Formation energy and lattice parameter c for a set of crystals of space group P4mm that contain nitrogen

Below are formation energy and lattice parameter c of 11 crystals of space group P4mm that contain nitrogen. They come from LDA calculations run in VASP.

| crystal | formation energy (eV/atom) | c (Å) |
|---|---|---|
| TaNbW2CN3 | −0.73 | 9.0557 |
| Hf2TaNbCN3 | −1.55 | 8.8442 |
| YScAl2N4 | −1.70 | 8.4816 |
| ZrRu2MoN2 | −0.03 | 8.3949 |
| HfRu2MoN2 | −0.05 | 8.2534 |
| ZrHfW2N2 | −0.79 | 8.0560 |
| HfTiRu2N2 | −0.18 | 8.0548 |
| HfW2MoN2 | −0.90 | 7.7186 |
| HfCrW2N2 | −0.90 | 7.4992 |
| HfVW2N2 | −0.96 | 7.4885 |
| TiCrRu2N2 | −0.06 | 7.2385 |

Knowing the lattice parameter c of a crystal here says little about its formation energy. The lattice parameter c ranges from 7.2385 Å for TiCrRu2N2 to 9.0557 Å for TaNbW2CN3.